This table contains calculated lattice parameter c and density for 9 crystals of space group I-42d that contain selenium. Method: SevenNet-0. Code: SevenNet 0.13.0.

| crystal | c (Å) | density (g/cm³) |
|---|---|---|
| TlCuSe2 | 12.0336 | 6.6 |
| InCuSe2 | 11.8354 | 5.5 |
| InAgSe2 | 12.0378 | 5.4 |
| GaAgSe2 | 11.2373 | 5.4 |
| GaCuSe2 | 11.2438 | 5.3 |
| AlCuSe2 | 11.1224 | 4.6 |
| LiInSe2 | 11.8926 | 4.3 |
| LiGaSe2 | 11.0212 | 4.0 |
| KInSe2 | 9.4117 | 3.8 |

The table shows a broad positive relation between density and lattice parameter c: a higher density usually accompanies a larger lattice parameter c. Counter to this, GaAgSe2 combines a higher density than LiInSe2 (5.4 g/cm³ against 4.3 g/cm³) with a smaller lattice parameter c (11.2373 Å against 11.8926 Å). Within the table, the 4 crystals that contain copper show a mean density of 5.5 g/cm³, compared with 4.6 g/cm³ for those that do not. In the series AlCuSe2 4.6 g/cm³, GaCuSe2 5.3 g/cm³, InCuSe2 5.5 g/cm³, TlCuSe2 6.6 g/cm³, only one element changes, descending its group, and the density rises at every step. Extremes of density: maximum 6.6 g/cm³ (TlCuSe2), minimum 3.8 g/cm³ (KInSe2).